Point defects in crystals that contain sulfur: outward shift of the neighbours, density of states near the Fermi level and maximum shift of a host atom

The following table gathers calculated outward shift of the neighbours, density of states near the Fermi level and maximum shift of a host atom for 10 point defects in crystals that contain sulfur. The calculations were performed in VASP at the PBE+D3(BJ) level.

| crystal | crystal structure | defect | mean outward shift of neighbours (Å) | DOS within 0.4 eV of the Fermi level (states/eV per atom) | max. shift of a host atom (Å) |
|---|---|---|---|---|---|
| GeSeS | P3m1 | S vacancy (site 2 of 2), cell of 23 atoms | 0.09 | 0.223 | 0.30 |
| NbMo3S8 | P-6m2 | S vacancy (site 3 of 4), cell of 35 atoms | 0.01 | 0.235 | 0.07 |
| TaWS4 | P-3m1 | S-on-Ta antisite, cell of 36 atoms | 0.06 | 0.281 | 0.21 |
| TaMoS4 | P-6m2 | Ta vacancy, cell of 23 atoms | 0.02 | 0.283 | 0.07 |
| Ta2W2SeS7 | P3m1 | Se-on-S antisite (site 3 of 7), cell of 36 atoms | 0.04 | 0.325 | 0.05 |
| Pt4Te4Se3S | P3m1 | Se-on-Pt antisite (site 1 of 4), cell of 36 atoms | 0.16 | 0.359 | 0.19 |
| PdPtTe2S2 | Pm | S vacancy (next to 2 Pd and 1 Pt), cell of 23 atoms | 0.05 | 0.376 | 0.23 |
| TaWSe2S2 | P3m1 | Se-on-W antisite, cell of 24 atoms | 0.10 | 0.491 | 0.19 |
| Zr2TeS3 | P3m1 | Te vacancy, cell of 23 atoms | 0.03 | 0.491 | 0.03 |
| TiWTe2S2 | P-6m2 | Ti-on-Te antisite, cell of 24 atoms | -0.10 | 0.510 | 0.24 |

At 0.30 Å, the maximum shift of a host atom of the S vacancy in GeSeS is the largest in the table, whereas that of the Te vacancy in Zr2TeS3, at 0.03 Å, is the smallest. Within this table, the outward shift of the neighbours and the maximum shift of a host atom show no clear relation to one another.